### Mean nearest-neighbour distance and band gap calculated for films that contain aluminium

This table reports the mean nearest-neighbour distance and band gap of 7 films that contain aluminium, calculated with PBEsol using VASP.

| crystal | crystal structure | film | mean nearest-neighbour distance (Å) | band gap (eV) |
|---|---|---|---|---|
| ScAl2GaO6(10-10) | P-3m1 | 5.4 Å | 1.854 | 2.23 |
| NbAlO4(100) | C2/m | 11.6 Å | 1.861 | 3.33 |
| Sc3Al2N5(110) | I4/mmm | 4.3 Å | 2.046 | 1.17 |
| Al3Sb2P(100) | Imm2 | 10.5 Å | 2.454 | 0.59 |
| MgAlPt2(001) | P2_1 | 14.9 Å | 2.558 | 0.00 |
| AlGa3Sb4(010) | Cm | 6.5 Å | 2.651 | 0.00 |
| HfAl3(111) | Cu3Au type | 11.7 Å | 2.817 | 0.00 |

Moving to entries with a larger mean nearest-neighbour distance, one usually finds that the band gap is smaller. Compared with ScAl2GaO6(10-10), NbAlO4(100) has a larger mean nearest-neighbour distance (1.861 Å vs. 1.854 Å) and still a larger band gap (3.33 eV vs. 2.23 eV), contrary to the trend.